## Volume per atom, density and band gap for a set of crystals of two elements

The table lists the volume per atom, density and band gap of 11 crystals of two elements, calculated with revPBE+D3(BJ) in GPAW 26.7.0. The mean atomic masses listed are formula-based values, not calculation results.

\begin{tabular}{lrrrr}
\hline
crystal & volume per atom (Å³) & mean atomic mass (u) & density (g/cm³) & band gap (eV) \\
\hline
GaBi (zinc blende) & 31.63 & 139 & 7.317 & 0.0 \\
LaHg (CsCl type) & 28.62 & 170 & 9.849 & 0.0 \\
InP (wurtzite) & 25.19 & 73 & 4.806 & 0.9 \\
SnSe2 (Pa-3) & 24.41 & 92 & 6.273 & 0.0 \\
SnSe2 (P6\_3/mmc) & 23.86 & 92 & 6.419 & 0.0 \\
InAs (rock salt) & 22.26 & 95 & 7.076 & 0.0 \\
AlP (wurtzite) & 19.99 & 29 & 2.408 & 2.0 \\
InAg (P4/mmm) & 19.62 & 111 & 9.425 & 0.0 \\
GaH3 (Fd-3m) & 12.56 & 18 & 2.405 & 0.5 \\
AlH3 (Fd-3m) & 11.16 & 8 & 1.116 & 3.4 \\
AlH3 (R-3c) & 7.62 & 8 & 1.634 & 2.9 \\
\hline
\end{tabular}

The volume per atom of GaBi, 31.63 Å³, is the maximum of the set. The minimum, 7.62 Å³, belongs to AlH3 (R-3c). A higher mean atomic mass is mostly accompanied by a larger volume per atom. Compared with InP, InAg has a higher mean atomic mass (111 u against 73 u), while its volume per atom is smaller (19.62 Å³ against 25.19 Å³). Mean volume per atom: 10.45 Å³ for the 3 crystals that contain hydrogen, 24.45 Å³ for the rest.